The following values of density of states near the Fermi level and change in volume per atom for 10 point defects in crystals that contain indium are calculated, not measured. The calculations used PBEsol as implemented in GPAW.

```
crystal     crystal structure                                              defect  DOS within 0.4 eV of the Fermi level (states/eV per atom)  change in volume (%)
Al3InNi4                Im-3m                          Ga-doped, cell of 32 atoms                                                       0.46                -1.614
InHg                     R-3m  12.5% Si, +2.4% biaxial strain in the (0001) plane                                                       0.42                -2.904
In2Pt            antifluorite                                              25% Mg                                                       0.40                -1.498
GaIn2Te2Se               P3m1                          Zn-doped, cell of 24 atoms                                                       0.38                -1.003
Ga4In2Au3               P-3m1                                              25% Zn                                                       0.32                -1.766
Li2Ga2InAs               P3m1                          Ge-doped, cell of 36 atoms                                                       0.27                 0.067
Nb4InC3              P6_3/mmc                                            4.17% Zr                                                       0.26                 0.460
InAuTe2                   R3m                          Pt-doped, cell of 28 atoms                                                       0.22                -0.966
GaIn2SbAs2               P3m1                                            12.5% Sn                                                       0.14                 1.231
Ga2InSbAs2               P3m1                                            12.5% Cd                                                       0.12                 0.994
```

Crystals with a larger change in volume per atom generally have a lower density of states near the Fermi level, though not without exception. Compare In2Pt with 25% Mg and Ga4In2Au3 with 25% Zn: the change in volume per atom is larger for In2Pt with 25% Mg (-1.498 % as opposed to -1.766 %), yet the density of states near the Fermi level of In2Pt with 25% Mg is higher, at 0.40 states/eV per atom against 0.32 states/eV per atom.